### Table of crystals that contain cadmium with their effective electron mass, shear modulus and minimum direct gap

This covers 12 crystals that contain cadmium. The effective electron mass, shear modulus and minimum direct gap in the table were all obtained from LDA calculations in VASP 6.6.1.

| crystal | electron mass (mₑ) | shear modulus (GPa) | minimum direct gap (eV) |
|---|---|---|---|
| Cd2TeSe (P-4m2) | 0.04 | 15.3 | 0.356 |
| Mg2CdHg2Se5 (I-4m2) | 0.05 | 15.2 | 0.373 |
| ZnCd3Te2Se2 (Cmm2) | 0.05 | 17.9 | 0.448 |
| CdSe (wurtzite) | 0.05 | 15.6 | 0.474 |
| Mg2CdHg2Te5 (I-4m2) | 0.06 | 13.8 | 0.516 |
| ZnCdHgS3 (Imm2) | 0.08 | 21.6 | 0.565 |
| MgZn2CdO4 (P3m1) | 0.17 | 32.5 | 0.568 |
| MgZn2CdO4 (Pmm2) | 0.17 | 34.1 | 0.766 |
| Na2Cd3Te4 (P-43m) | 0.09 | 9.1 | 0.896 |
| Mg2ZnCdO4 (P3m1) | 0.24 | 34.0 | 0.977 |
| CdGeN2 (R-3m) | 0.14 | 89.2 | 1.225 |
| CdZnS2 (P-4m2) | 0.14 | 25.6 | 1.361 |

Going up in effective electron mass, the shear modulus mostly goes up as well: a larger effective electron mass tends to come with a higher shear modulus. Na2Cd3Te4 doesn't fit that tendency. Its effective electron mass is larger than that of ZnCd3Te2Se2 (0.09 mₑ against 0.05 mₑ), yet its shear modulus is lower (9.1 GPa against 17.9 GPa).

Mg2CdHg2Te5 also goes against the trend when compared with Cd2TeSe. Its effective electron mass is larger at 0.06 mₑ against 0.04 mₑ, while its shear modulus is lower at 13.8 GPa against 15.3 GPa. For the 4 crystals that contain tellurium, the mean shear modulus is 14.0 GPa. For all the others it is 33.5 GPa. The highest shear modulus here belongs to CdGeN2, at 89.2 GPa. The lowest shear modulus belongs to Na2Cd3Te4, at 9.1 GPa.